## Surface energy, mean nearest-neighbour distance, band gap and ionisation energy of selected films with (001) faces

The table lists the surface energy, mean nearest-neighbour distance, band gap and ionisation energy of 15 films with (001) faces, calculated at the r2SCAN level with the unnamed plane-wave code.

| crystal | crystal structure | film | surface energy (J/m²) | mean nearest-neighbour distance (Å) | band gap (eV) | ionisation energy (eV) |
|---|---|---|---|---|---|---|
| RbF(001) | rock salt | 14.4 Å | 0.19 | 2.786 | 5.7 | 6.059 |
| RuS2(001) | Pnnm | 14.4 Å | 1.58 | 2.239 | 0.3 | 5.007 |
| Li9Bi2Sb(001) | Immm | 21.0 Å | 0.56 | 2.799 | 1.0 | 4.053 |
| LuGaO3(001) | C2/m | 17.9 Å | 1.79 | 1.899 | 2.3 | 6.586 |
| InCl(001) | Cmcm | 11.3 Å | 0.15 | 2.799 | 2.0 | 5.214 |
| GeO2(001) | rutile | 5.8 Å | 1.31 | 1.788 | 3.1 | 8.513 |
| CdSb(001) | Pbca | 8.7 Å | 0.32 | 2.805 | 1.0 | 4.660 |
| PbSe(001) | rock salt | 15.6 Å | 0.25 | 2.951 | 1.0 | 4.604 |
| TiO2(001) | I4_1/amd | 9.7 Å | 1.29 | 1.931 | 1.8 | 6.460 |
| HfSe2(001) | P2_1/c | 6.6 Å | 0.35 | 2.529 | 1.7 | 6.434 |
| Li2SO4(001) | P2_1/c | 7.9 Å | 0.31 | 1.595 | 6.5 | 7.284 |
| TaGaO4(001) | P2/c | 5.0 Å | 1.41 | 1.857 | 3.4 | 7.313 |
| NbNiO4(001) | P2/c | 5.0 Å | 1.12 | 1.853 | 0.6 | 7.037 |
| SrHfO3(001) | Pnma | 11.5 Å | 1.43 | 2.110 | 4.3 | 6.008 |
| BaO(001) | rock salt | 13.7 Å | 0.41 | 2.654 | 2.5 | 3.205 |

The ionisation energy ranges from 3.205 eV for BaO(001) to 8.513 eV for GeO2(001). With some exceptions, the crystals with a higher ionisation energy show a smaller mean nearest-neighbour distance. A counterexample is given by RbF(001) and RuS2(001). With an ionisation energy of 6.059 eV, RbF(001) exceeds RuS2(001) (5.007 eV) in this respect, but its mean nearest-neighbour distance, 2.786 Å, is larger than the 2.239 Å found for RuS2(001).